### Sheets that contain lead: band gap, ionisation energy and electron affinity

This table holds band gap, ionisation energy and electron affinity for 9 sheets that contain lead. The calculations used PBE0@PBE as implemented in GPAW 26.7.0. All crystal structures had been relaxed with rev-vdW-DF2 before these calculations.

```
crystal          form  band gap (eV)  ionisation energy (eV)  electron affinity (eV)
PbO      single layer          4.335                   5.818                   1.483
MgPbO2       2 layers          3.280                   5.200                   1.919
PbSeO3       2 layers          5.149                   7.125                   1.976
PbHClO       2 layers          4.563                   6.983                   2.420
PbSe         2 layers          2.202                   5.148                   2.945
Pb2TeSe  single layer          1.831                   4.931                   3.101
SnPbO2       4 layers          2.064                   5.489                   3.425
SnPbBr4      2 layers          3.706                   7.367                   3.661
PbBr2        2 layers          4.211                   7.895                   3.684
```

The band gap is largest for PbSeO3, with 5.149 eV, and smallest for Pb2TeSe, with 1.831 eV. Where the band gap is larger, the ionisation energy is usually higher too. PbO and SnPbBr4 break the trend. With 4.335 eV, the band gap of PbO is larger than the 3.706 eV of SnPbBr4. The ionisation energy of PbO is lower, though: 5.818 eV against 7.367 eV.